## Calculated change in volume per atom, substitution energy and distance to the site's neighbours for point defects in crystals that contain nitrogen

Using UPET with PET-OMat-S, we computed the change in volume per atom, substitution energy and distance to the site's neighbours of 8 point defects in crystals that contain nitrogen. The table gives the values.

\begin{tabular}{lrrrrr}
\hline
crystal & crystal structure & defect & change in volume (\%) & substitution energy (eV) & mean distance to neighbours (Å) \\
\hline
NaNO3 & R-3c & Hg-doped, cell of 40 atoms & 4.90 & 4.2 & 2.72 \\
Ti3CN2 & Immm & Mn-doped, cell of 30 atoms & -1.05 & 3.0 & 2.10 \\
ZrHfN2 & P4/mmm & H-doped, cell of 32 atoms & -0.05 & 2.9 & 2.29 \\
YSc2Ga2N5 & R-3m & Cd-doped, cell of 30 atoms & 2.36 & 2.1 & 2.37 \\
Sr3CrN3 & P6\_3/m & Fe-doped, cell of 28 atoms & -0.93 & 1.3 & 1.76 \\
Hf3C2N & Immm & Nb-doped, cell of 30 atoms & -0.54 & 1.3 & 2.30 \\
LaNiBN & P4/nmm & Cu-doped, cell of 32 atoms & 0.56 & 0.7 & 2.24 \\
TaMoN2 & P-6m2 & Ti-doped, cell of 36 atoms & -0.70 & -1.4 & 2.21 \\
\hline
\end{tabular}

There was a general trend in the table for the distance to the site's neighbours to be larger when the change in volume per atom was larger. Cu-doped LaNiBN and Nb-doped Hf3C2N went against the tendency. The change in volume per atom was larger for Cu-doped LaNiBN (0.56 %) than for Nb-doped Hf3C2N (−0.54 %), while the distance to the site's neighbours of Cu-doped LaNiBN (2.24 Å) was smaller than that of Nb-doped Hf3C2N (2.30 Å). At the top of the range for change in volume per atom was Hg-doped NaNO3 with 4.90 %. At the bottom was Mn-doped Ti3CN2 with −1.05 %.

The energies listed are for neutral defects, taking the pure elements as the source and sink of atoms.